Volume per atom, band gap, formation energy and density of crystals that contain potassium: calculated values

Please find below the volume per atom, band gap, formation energy and density of 11 crystals that contain potassium, which I calculated with optB88-vdW in SIESTA.

| crystal | structure | volume per atom (Å³) | band gap (eV) | formation energy (eV/atom) | density (g/cm³) |
|---|---|---|---|---|---|
| KBi2 | cubic Laves | 37.35 | 0.00 | −0.363 | 6.77 |
| K2SrTa2O7 | I4/mmm | 14.54 | 2.01 | −3.162 | 6.09 |
| K2TaNbO6 | P4/mmm | 12.94 | 1.46 | −3.061 | 5.75 |
| KTa2AgS6 | Cmmm | 21.13 | 0.00 | −1.053 | 5.51 |
| KLaZr2O6 | P4/mmm | 14.27 | 3.01 | −3.666 | 5.31 |
| KLaTi2O6 | Pmm2 | 12.10 | 1.88 | −3.567 | 5.07 |
| KHgBr3 | cubic perovskite | 34.56 | 0.00 | −1.350 | 4.61 |
| KNbO3 | P4mm | 13.17 | 1.43 | −2.885 | 4.54 |
| K4Bi2O5 | Amm2 | 22.11 | 0.00 | −1.503 | 4.47 |
| KCuCl3 | cubic perovskite | 22.91 | 0.00 | −1.386 | 3.03 |
| K2MgCl4 | I4/mmm | 26.80 | 4.97 | −2.429 | 2.16 |

Crystals with a higher formation energy tend, on the whole, to have a smaller band gap. For K2MgCl4 and KLaTi2O6 the tendency is reversed. The formation energy is −2.429 eV/atom for K2MgCl4 and −3.567 eV/atom for KLaTi2O6, while the band gap is 4.97 eV and 1.88 eV, so that the band gap of K2MgCl4 is larger despite its higher formation energy.